## Minimum direct gap and Young's modulus across crystals that contain caesium

We look at 10 crystals that contain caesium. Their minimum direct gap and Young's modulus were calculated with AM05. The code was SIESTA.

| crystal | structure | minimum direct gap (eV) | Young's modulus (GPa) |
|---|---|---|---|
| CsAu | CsCl type | 1.493 | 23 |
| CsPbIF2 | P4/mmm | 1.979 | 31 |
| CsLiMoO4 | F-43m | 4.546 | 24 |
| Cs2PtF6 | Fm-3m | 2.745 | 18 |
| CsLiCrO4 | F-43m | 3.046 | 21 |
| CsBr | CsCl type | 4.451 | 22 |
| CsLiWO4 | F-43m | 4.765 | 25 |
| CsI | CsCl type | 3.925 | 18 |
| CsMg4As2P | P4/mmm | 1.425 | 51 |
| CsK2P | Heusler | 1.182 | 23 |

In this table, Young's modulus and minimum direct gap show no clear relation. 3 crystals here contain oxygen. Their mean minimum direct gap is 4.119 eV. For the others, it is 2.457 eV. Now a series with one element going down a group: CsLiCrO4 3.046 eV, CsLiMoO4 4.546 eV, CsLiWO4 4.765 eV. The minimum direct gap rises at each step.